## Volume per atom and density of states near the Fermi level in crystals that contain ruthenium

The following table contains calculated volume per atom and density of states near the Fermi level for 8 crystals that contain ruthenium. The calculations used HSE06 as implemented in the unnamed code.

```
crystal    structure  volume per atom (Å³)  DOS within 0.2 eV of the Fermi level (states/eV per atom)
NbRu3       P6_3/mmc                14.263                                                      0.867
Ru8W          I4/mmm                13.553                                                      0.865
Al2CuRu3      P4/mmm                12.970                                                      0.806
Ti2CuRu       P4/mmm                14.315                                                      0.698
RuGe            C2/m                15.002                                                      0.422
TiRu2MoN4       P3m1                 9.894                                                      0.390
Al3NiCuRu       Amm2                13.107                                                      0.371
NbRuGe         P-6m2                15.132                                                      0.364
```

No clear relation between the volume per atom and the density of states near the Fermi level is apparent in the table. The density of states near the Fermi level ranges from 0.364 states/eV per atom for NbRuGe to 0.867 states/eV per atom for NbRu3. Although their volume per atom is almost equal, 12.970 Å³ for Al2CuRu3 and 13.107 Å³ for Al3NiCuRu, the two differ clearly in density of states near the Fermi level: 0.806 states/eV per atom against 0.371 states/eV per atom.